## Computed Young's modulus, Poisson's ratio, volume per atom and Debye temperature for crystals of four elements

The 13 crystals of four elements in the table were treated with MACE-MPA-0 in MACE, and their Young's modulus, Poisson's ratio, volume per atom and Debye temperature are given as calculated.

<table>
<tr><th>crystal</th><th>Young's modulus (GPa)</th><th>Poisson's ratio</th><th>volume per atom (Å³)</th><th>elastic Debye temperature (K)</th></tr>
<tr><td>MgZn2CdTe4 (Cm)</td><td>42.0</td><td>0.3265</td><td>32.776</td><td>185.1</td></tr>
<tr><td>Hg6TeSe3S2 (P3m1)</td><td>35.6</td><td>0.3524</td><td>30.781</td><td>143.2</td></tr>
<tr><td>Mg2Cd6Se5S3 (Cm)</td><td>39.2</td><td>0.3493</td><td>27.988</td><td>198.1</td></tr>
<tr><td>InNi2CuSb (P3m1)</td><td>118.6</td><td>0.3096</td><td>16.212</td><td>302.6</td></tr>
<tr><td>ZrTaAlC (P-6m2)</td><td>223.2</td><td>0.2541</td><td>15.674</td><td>434.2</td></tr>
<tr><td>NiPd3Si2Ge2 (Pm)</td><td>139.6</td><td>0.3195</td><td>14.884</td><td>346.8</td></tr>
<tr><td>Ba3ZrNb2O9 (P4/mmm)</td><td>195.0</td><td>0.2891</td><td>14.685</td><td>470.6</td></tr>
<tr><td>Li4Cu2GeSb (P-4m2)</td><td>95.0</td><td>0.2240</td><td>14.589</td><td>376.9</td></tr>
<tr><td>CoPd5Si2Ge (Pm)</td><td>146.0</td><td>0.3540</td><td>14.194</td><td>332.0</td></tr>
<tr><td>TaNbV2Ni12 (Fmm2)</td><td>225.0</td><td>0.3199</td><td>11.870</td><td>439.1</td></tr>
<tr><td>ZrNbNO3 (P2_1)</td><td>213.4</td><td>0.2982</td><td>11.817</td><td>551.1</td></tr>
<tr><td>ZrNb2CN2 (P-3m1)</td><td>292.3</td><td>0.3187</td><td>11.594</td><td>563.6</td></tr>
<tr><td>TiTa2NbN4 (P2/m)</td><td>232.8</td><td>0.3700</td><td>10.558</td><td>425.5</td></tr>
</table>

The Debye temperature ranges from 143.2 K for Hg6TeSe3S2 to 563.6 K for ZrNb2CN2. Ordered by Young's modulus, the crystals fall roughly into the same order of Debye temperature. One departure from this trend concerns TiTa2NbN4 and Ba3ZrNb2O9. Although the Young's modulus of TiTa2NbN4 is higher (232.8 GPa versus 195.0 GPa), its Debye temperature is lower (425.5 K versus 470.6 K). Crystals that contain niobium, 5 in number, average 490.0 K in Debye temperature, while the remainder average 289.9 K.